### Data set: substitution energy and density of states near the Fermi level of point defects in crystals that contain nickel

Each row holds one of 10 point defects in crystals that contain nickel, with its substitution energy and density of states near the Fermi level as calculated by PBEsol in Quantum ESPRESSO.

```
crystal     crystal structure                      defect  substitution energy (eV)  DOS within 0.4 eV of the Fermi level (states/eV per atom)
CaNiH3       cubic perovskite  Mg-doped, cell of 35 atoms                     1.536                                                       0.16
Al4Co2NiIr             P4/mmm  Pd-doped, cell of 32 atoms                    -0.293                                                       0.40
NiSi2                fluorite  Fe-doped, cell of 24 atoms                    -0.790                                                       0.22
FeNiAs4                  R-3m   P-doped, cell of 24 atoms                    -0.067                                                       0.57
Al2Ni3Cu3               P-4m2  Pd-doped, cell of 32 atoms                    -0.261                                                       0.38
NiSe2                    Pa-3   S-doped, cell of 24 atoms                     0.013                                                       0.60
NiSi                     Pmmn  Zn-doped, cell of 32 atoms                     2.346                                                       0.33
NiAs2                    Pnnm  Co-doped, cell of 24 atoms                    -0.198                                                       0.34
Al4NiRu                  R-3m  Cu-doped, cell of 24 atoms                     0.120                                                       0.46
AlNi                CsCl type  Ge-doped, cell of 32 atoms                     0.865                                                       0.42
```

The substitution energy and the density of states near the Fermi level show no clear relation in this table. At 0.60 states/eV per atom, the density of states near the Fermi level of S-doped NiSe2 is the highest in the table. Mg-doped CaNiH3 sits at the other end with 0.16 states/eV per atom. Each defect energy describes a neutral defect whose atoms come from or go to the pure elements.